### Table of maximum atomic spin moment and volume per atom for crystals of space group P-3m1

Using VASP and PBE+D3(BJ), we calculated the maximum atomic spin moment and volume per atom for 14 crystals of space group P-3m1, and the table shows the results.

| crystal | max. spin moment of an atom (μB) | volume per atom (Å³) |
|---|---|---|
| V2Se2S | 1.9 | 22.672 |
| VPt2Te2Se4 | 1.7 | 21.609 |
| VPtSe4 | 1.4 | 20.028 |
| Hf3V2Te10 | 1.4 | 26.488 |
| VSn3Se4S4 | 1.3 | 22.466 |
| HfVSe4 | 1.2 | 21.522 |
| Hf2VS6 | 1.1 | 19.840 |
| ZrVS4 | 1.1 | 18.994 |
| VAg2F6 | 1.0 | 19.115 |
| VMoS4 | 0.7 | 16.852 |
| LiV3Se6 | 0.7 | 17.747 |
| Al2CuSiO6 | 0.6 | 10.218 |
| LiRu3S6 | 0.4 | 15.781 |
| NbReS4 | 0.3 | 17.967 |

No crystal in the table exceeds the maximum atomic spin moment of V2Se2S, at 1.9 μB, and none falls below that of NbReS4, at 0.3 μB. Crystals with a larger maximum atomic spin moment tend to have a larger volume per atom as well, though not in every case. Not every crystal fits. VMoS4 has a maximum atomic spin moment of 0.7 μB and NbReS4 one of 0.3 μB, so the maximum atomic spin moment of VMoS4 is larger. Yet the volume per atom of VMoS4 is smaller: 16.852 Å³ against 17.967 Å³.